## Band gap and effective electron mass in crystals that contain oxygen, calculated values

Below are 11 crystals that contain oxygen. The columns give their band gap and effective electron mass. These values come from PBE calculations in CP2K 2026.2. A separate relaxation with PBEsol gave the crystal structures. The mean atomic mass is a property of the formula. The calculations do not produce it. Calculations of this kind do not show whether all of these crystals can be made. Some exist only on paper.

| crystal | mean atomic mass (u) | band gap (eV) | electron mass (mₑ) |
|---|---|---|---|
| Ba6TiSiO10 (I-42m) | 59 | 2.913 | 1.732 |
| CaHf2PbO6 (P4mm) | 70 | 3.069 | 0.487 |
| TiSiO4 (P-3m1) | 23 | 3.299 | 1.224 |
| Ba2TaAlO6 (P4/mmm) | 58 | 0.905 | 0.428 |
| AlGaCu2O4 (Pnnm) | 36 | 1.320 | 0.562 |
| SrSb2O6 (P-31m) | 47 | 3.006 | 0.407 |
| Hf2GeO6 (P-3m1) | 58 | 2.195 | 0.888 |
| BaSrHfSnO6 (P4_2/mmc) | 62 | 3.481 | 0.358 |
| CaAlPbBiO6 (F-43m) | 58 | 0.357 | 0.201 |
| Hf2SiSnO8 (Cmm2) | 53 | 2.861 | 0.465 |
| LiAg3C2O6 (P1) | 38 | 0.980 | 0.924 |

In this table, the mean atomic mass and the band gap show no clear relation. Ba6TiSiO10 and Ba2TaAlO6 have nearly the same mean atomic mass, 59 u and 58 u. Their band gap differs clearly, 2.913 eV against 0.905 eV.